Listed below are 10 films that contain potassium with their surface energy and density of states near the Fermi level, all calculated in VASP with PBEsol.

| crystal | crystal structure | film | surface energy (J/m²) | DOS within 0.2 eV of the Fermi level (states/eV per atom) |
|---|---|---|---|---|
| K2HgAs(10-10) | P6_3/mmc | 4.5 Å | 0.14 | 0.42 |
| KHg2(110) | Imma | 8.6 Å | 0.31 | 0.38 |
| KNi2Se2(101) | I4/mmm | 7.4 Å | 0.43 | 1.00 |
| KNdTe2(11-20) | R-3m | 4.6 Å | 0.43 | 1.77 |
| K2Au3(100) | Immm | 9.7 Å | 0.44 | 0.17 |
| KNi2Sb2P2(100) | Immm | 12.6 Å | 0.86 | 0.53 |
| KCo2SbAs(100) | I4mm | 7.6 Å | 0.97 | 0.68 |
| KFe2As2(101) | I4/mmm | 7.1 Å | 1.04 | 0.81 |
| KMnFeAs2(110) | Cmme | 9.7 Å | 1.05 | 0.68 |
| KLaNb2O6(100) | I-42m | 8.5 Å | 1.26 | 0.34 |

Of the crystals listed, KNdTe2(11-20) has the highest density of states near the Fermi level, at 1.77 states/eV per atom, and K2Au3(100) the lowest, at 0.17 states/eV per atom. The density of states near the Fermi level and the surface energy vary here without a clear connection.